## Overview of volume per atom and formation energy in crystals that contain carbon

Values of volume per atom and formation energy were calculated for 16 crystals that contain carbon using PBE in GPAW and are tabulated here.

| crystal | structure | volume per atom (Å³) | formation energy (eV/atom) |
|---|---|---|---|
| Si3Sn4C | Pmm2 | 24.629 | 0.424 |
| HfSiSnC | Pmm2 | 18.538 | 0.395 |
| Si8GeSnC2 | Cm | 17.870 | 0.332 |
| TaSiC2 | P-6m2 | 12.026 | 0.317 |
| Al4SiC2 | R3m | 14.145 | 0.195 |
| FeBC | P6_3mc | 8.055 | 0.052 |
| HfNbSiC | P4/mmm | 15.096 | -0.106 |
| Ta3W3C4 | P3m1 | 12.384 | -0.252 |
| HfTa2NbV2C4 | Pm | 12.360 | -0.573 |
| Nb4AlGaC2 | P-3m1 | 14.569 | -0.604 |
| TaNb3SiC3 | P3m1 | 12.586 | -0.622 |
| Hf2Nb4B3C2 | C2 | 13.322 | -0.634 |
| TiWCN | R3m | 10.160 | -0.679 |
| ZrNbC2 | R-3m | 12.025 | -0.815 |
| TaNb3C2N2 | C2/m | 11.017 | -0.847 |
| Hf2TiCN2 | Imm2 | 11.408 | -1.464 |

Si3Sn4C shows the largest volume per atom in the table (24.629 Å³). The smallest volume per atom belongs to FeBC (8.055 Å³). Ranked by volume per atom, the crystals largely follow the same ranking in formation energy, but the match is not exact.

The tendency does not hold for Nb4AlGaC2 and TaSiC2. Although Nb4AlGaC2 has a larger volume per atom (14.569 Å³ against 12.026 Å³), its formation energy is lower (-0.604 eV/atom against 0.317 eV/atom). TaSiC2 and ZrNbC2 have nearly the same volume per atom (12.026 Å³ and 12.025 Å³) but clearly different formation energy (0.317 eV/atom and -0.815 eV/atom). Crystals that contain tin, 3 in total, average 20.346 Å³ in volume per atom, compared with 12.243 Å³ for the remaining ones.